### Table of gap between filled and empty levels and maximum atomic spin moment for nitrogen-doped crystals

The table lists the gap between filled and empty levels and maximum atomic spin moment of 6 nitrogen-doped crystals, calculated with PBE in VASP.

```json
[
  {"crystal": "Sr2TaGaO6", "crystal structure": "I4/m", "defect": "N-doped, cell of 40 atoms", "gap between filled and empty levels (eV)": 0.0, "max. spin moment of an atom (μB)": 0.41},
  {"crystal": "WMoO6", "crystal structure": "P4mm", "defect": "N-doped, cell of 32 atoms", "gap between filled and empty levels (eV)": 0.0, "max. spin moment of an atom (μB)": 0.39},
  {"crystal": "LiO", "crystal structure": "P6_3/mmc", "defect": "N-doped, cell of 32 atoms", "gap between filled and empty levels (eV)": 0.0, "max. spin moment of an atom (μB)": 0.43},
  {"crystal": "YNbO4", "crystal structure": "P2/c", "defect": "N-doped, cell of 24 atoms", "gap between filled and empty levels (eV)": 0.8, "max. spin moment of an atom (μB)": 0.41},
  {"crystal": "MgGe2O5", "crystal structure": "Pc", "defect": "N-doped, cell of 32 atoms", "gap between filled and empty levels (eV)": 0.9, "max. spin moment of an atom (μB)": 0.54},
  {"crystal": "AlGa3O6", "crystal structure": "Cm", "defect": "N-doped, cell of 30 atoms", "gap between filled and empty levels (eV)": 1.5, "max. spin moment of an atom (μB)": 0.56}
]
```

In most cases, a crystal with a larger gap between filled and empty levels also has a larger maximum atomic spin moment. N-doped YNbO4 goes against this tendency. Its gap between filled and empty levels is larger than that of N-doped LiO (0.8 eV against 0.0 eV), yet its maximum atomic spin moment, 0.41 μB, is smaller than the 0.43 μB of N-doped LiO.